Minimum direct gap, energy above the bulk and ionisation energy for a set of single layers

Each row is one of 8 single layers. The columns give the minimum direct gap, energy above the bulk and ionisation energy. These are calculated values, obtained with LDA in Quantum ESPRESSO 7.5.

| crystal | minimum direct gap (eV) | energy above the bulk (J/m²) | ionisation energy (eV) |
|---|---|---|---|
| BP | 0.82 | 0.18 | 5.3 |
| PtO2 | 2.24 | 0.24 | 7.1 |
| BN | 4.61 | 0.16 | 6.1 |
| Bi2Te3 | 1.21 | 0.32 | 5.6 |
| MoS2 | 1.87 | 0.22 | 6.2 |
| BAs | 0.72 | 0.17 | 5.1 |
| As | 2.06 | 0.50 | 5.5 |
| MgIBr | 3.40 | 0.12 | 6.2 |

The largest minimum direct gap belongs to BN (4.61 eV). The smallest minimum direct gap belongs to BAs (0.72 eV). Sorting by minimum direct gap roughly sorts by ionisation energy too. Crystals with a larger minimum direct gap mostly have a higher ionisation energy. One exception is BN. It has a larger minimum direct gap than PtO2 (4.61 eV against 2.24 eV), but its ionisation energy is lower (6.1 eV against 7.1 eV).